Band gaps calculated for crystals that contain magnesium

We consider 9 crystals that contain magnesium. Their band gaps were calculated at the HSE06 level with VASP 6.6.1 and are listed in the table. Relaxation of the crystal structures had been carried out earlier, with PBEsol. Only the mean atomic mass is not a computed quantity here, as it is determined by the formula.

```
crystal    structure  mean atomic mass (u)  band gap (eV)
Mg4TeSe3        P3m1                  57.7          2.583
MgZnCd2O4       P3m1                  47.3          1.501
MgZnAsF        P-6m2                  45.9          0.795
Mg5Cd3S8        P222                  44.7          3.527
Mg3As2         Pn-3m                  44.6          1.434
MgZn3S4        P-43m                  43.6          3.648
MgPdO2          R-3m                  40.7          0.000
MgGeO3           R32                  29.0          4.811
MgAl2C2        P-3m1                  20.5          2.517
```

The mean atomic mass does not follow the band gap in any evident way here.